### Net spin moments per atom for a set of crystals that contain tin

We consider 6 crystals that contain tin. Their net spin moments per atom, given in the table, are results of AM05 calculations carried out in SIESTA. The geometries were not optimized anew: they had been relaxed beforehand with PBEsol. The mean atomic mass is given for reference. It is determined by the formula rather than by the calculations.

| crystal | mean atomic mass (u) | net moment per atom (μB) |
|---|---|---|
| MnSnO3 (R-3) | 44.33 | 0.0 |
| ZnCu2SnO4 (P-3m1) | 46.90 | 0.0 |
| Ru2SnPb3O9 (P4/mmm) | 72.43 | 0.2 |
| La2MnSnO6 (C2/m) | 54.75 | 0.5 |
| NbMnSn2 (P2_1) | 96.32 | 0.7 |
| Mn5FeSn2 (Amm2) | 70.99 | 1.2 |

A general tendency may be observed here: the larger the net spin moment per atom, the higher, as a rule, the mean atomic mass. One exception is La2MnSnO6. Its net spin moment per atom of 0.5 μB exceeds the 0.2 μB of Ru2SnPb3O9, while its mean atomic mass, at 54.75 u, is lower than that of Ru2SnPb3O9, at 72.43 u.